**Computed effective hole mass and band gap of crystals that contain titanium**

The following 6 crystals that contain titanium were calculated with LDA in GPAW. The table gives their effective hole mass and band gap. The column for mean atomic mass is derived from the formula of each crystal and involves no calculation.

```
crystal	hole mass (mₑ)	band gap (eV)	mean atomic mass (u)
SrCaZrTiO6 (P-42c)	1.112	2.840	36.3
Ca2TiSnO6 (P4/mmm)	1.081	3.057	34.3
TiPdSn (half-Heusler)	0.911	0.529	91.0
Hf3TiSi2C6 (P31m)	0.607	0.517	59.3
Cs2TiF6 (P-3m1)	3.442	5.093	47.5
ZrTiPb2O6 (P4/mmm)	0.414	1.575	64.9
```

Cs2TiF6 shows the largest band gap in the table (5.093 eV). The smallest band gap belongs to Hf3TiSi2C6 (0.517 eV). The effective hole mass mostly increases along with the band gap, with some exceptions. Ca2TiSnO6 is an exception to this: its band gap is larger than that of SrCaZrTiO6 (3.057 eV against 2.840 eV), yet its effective hole mass is smaller (1.081 mₑ against 1.112 mₑ).